Point defects in crystals that contain tellurium: change in volume per atom and maximum gap near the Fermi level

In this experiment the change in volume per atom and maximum gap near the Fermi level of 18 point defects in crystals that contain tellurium were computed with rVV10, and the unnamed code was used for all runs. The table collects the results.

| crystal | crystal structure | defect | change in volume (%) | max. gap near the Fermi level (eV) |
|---|---|---|---|---|
| GeAs2Te4 | R-3m | 25% Bi | 3.79 | 0.24 |
| Bi2Sb2Te3Se3 | R3m | 11.1% I | 1.75 | 0.32 |
| WTeSe | P6_3mc | Sb-doped, cell of 24 atoms | 0.93 | 0.61 |
| Mo4Te5S3 | Cm | Se-doped, cell of 24 atoms | 0.80 | 0.50 |
| GeSb2Te4 | R3m | Y-doped, cell of 28 atoms | 0.52 | 0.29 |
| Ge4TeSeS2 | Pm | I-doped, cell of 32 atoms | -0.06 | 0.59 |
| SiBi4Te7 | P-3m1 | 6.25% Pb | -0.09 | 0.37 |
| Ge2Sb2Te5 | P-3m1 | Hf-doped, cell of 36 atoms | -0.15 | 0.61 |
| Ge2Sb4Te7Se | Cm | Sn-doped, cell of 28 atoms | -0.24 | 0.24 |
| GeSb2Te2S2 | R3m | 7.14% Cl | -0.34 | 0.49 |
| WMoTe2Se2 | P3m1 | S-doped, cell of 36 atoms | -0.49 | 0.47 |
| WMo3Te6Se2 | Imm2 | P-doped, cell of 24 atoms | -0.71 | 0.22 |
| Sb2TeSe2 | R3m | As-doped, cell of 35 atoms | -0.72 | 0.27 |
| Sb2Te3 | R-3m | 7.14% Cu | -0.96 | 0.25 |
| WMoTe4 | P-6m2 | Se-doped, cell of 24 atoms | -1.12 | 0.72 |
| Mo4Te5Se3 | Cm | 5% As | -1.18 | 0.40 |
| GeBi2Te4 | R-3m | S-doped, cell of 28 atoms | -1.47 | 0.57 |
| GeSnBi4Te8 | C2/m | P-doped, cell of 28 atoms | -2.22 | 0.43 |

Between the maximum gap near the Fermi level and the change in volume per atom, no consistent trend can be seen here. In the maximum gap near the Fermi level column, the top value is found for Se-doped WMoTe4 and the bottom value for P-doped WMo3Te6Se2, 0.72 eV and 0.22 eV respectively.